**Calculated density and lattice parameter a of crystals of space group Fm-3m that contain bromine**

We calculated the density and lattice parameter a of 8 crystals of space group Fm-3m that contain bromine. The method was PET-OMat-S. The calculations ran in UPET 0.3.1. The column with the mean atomic mass needs no calculation. The formula determines it.

```
crystal,density (g/cm³),mean atomic mass (u),a (Å)
K2AgSbBr6,3.7,78.72,11.2532
Rb2AgBiBr6,4.3,96.72,11.4115
Cs2InAgBr6,4.6,96.79,11.2125
Cs2RbAsBr6,3.6,90.56,11.8941
Cs2AgSbBr6,4.4,97.49,11.3771
Rb2InAuBr6,4.7,96.22,11.1130
Cs2AlAgBr6,4.5,88.01,10.9355
Cs2GaAgBr6,4.6,92.28,10.9848
```

The largest lattice parameter a in the table belongs to Cs2RbAsBr6, at 11.8941 Å. The smallest belongs to Cs2AlAgBr6, at 10.9355 Å. The density and the lattice parameter a tend to move in opposite directions. There may be exceptions. Compare Rb2InAuBr6 with Cs2AlAgBr6. Rb2InAuBr6 has a density of 4.7 g/cm³, Cs2AlAgBr6 one of 4.5 g/cm³. Still, Rb2InAuBr6 has a larger lattice parameter a, with 11.1130 Å against 10.9355 Å.